## Formation energy, mean nearest-neighbour distance and density in crystals that contain tungsten, calculated values

Calculated data: formation energy, mean nearest-neighbour distance and density of 19 crystals that contain tungsten. Method: PBEsol. Program: VASP 6.6.1. The mean atomic mass is not a calculated result. It follows from the formula.

```
crystal,structure,formation energy (eV/atom),mean atomic mass (u),mean nearest-neighbour distance (Å),density (g/cm³)
W3Mo,Ama2,0.0897,161.87,2.58,17.1
TiTaW2,P4/mmm,-0.0126,149.12,2.75,15.4
V3Ir4W,Imm2,-0.4325,138.19,2.51,16.6
TaAlW,P-6m2,0.2169,130.59,2.67,13.1
RuWGe2,Heusler,0.1336,107.54,2.65,12.5
Co3W2Mo3,C2,0.1879,104.04,2.51,12.8
PdW2B2,Immm,-0.2557,99.14,2.07,14.7
WP2,C2/m,-0.4719,81.93,2.38,9.4
TaCrWN3,P-6,-0.6308,76.47,2.04,12.3
MnWMoB2,Cmmm,-0.4886,71.27,2.13,11.4
WS3,Cmce,-0.3424,70.00,2.20,4.7
TiWSiC,R3m,-0.4148,67.95,2.24,8.8
WMoSi4,P4/nmm,-0.5273,65.36,2.59,8.1
HfW2GeO8,Immm,-2.2434,62.23,1.95,9.4
BaSrW2O8,I-4,-2.6836,60.05,1.94,6.4
HfTiW2N4O4,Cm,-1.7140,59.51,1.90,7.5
WSnO5,Pmn2_1,-1.8546,54.65,1.89,6.4
Ru3WO8,Pmmm,-1.3605,51.25,1.95,8.0
Li2WPbO6,P4/m,-1.6832,50.09,2.02,6.9
```

Mean nearest-neighbour distance and formation energy tend to rise together. Where the mean nearest-neighbour distance is larger, the formation energy is mostly higher. An example that breaks the trend is WMoSi4, whose mean nearest-neighbour distance of 2.59 Å is larger than the 2.07 Å of PdW2B2, but whose formation energy of -0.5273 eV/atom is lower than the -0.2557 eV/atom of PdW2B2. TiTaW2 against Co3W2Mo3 is likewise an exception. Mean nearest-neighbour distance: 2.75 Å for TiTaW2, 2.51 Å for Co3W2Mo3. Formation energy: -0.0126 eV/atom for TiTaW2, 0.1879 eV/atom for Co3W2Mo3. So TiTaW2 has the larger mean nearest-neighbour distance but the lower formation energy. The mean nearest-neighbour distance is almost equal for BaSrW2O8 (1.94 Å) and Ru3WO8 (1.95 Å). The formation energy is not: -2.6836 eV/atom against -1.3605 eV/atom.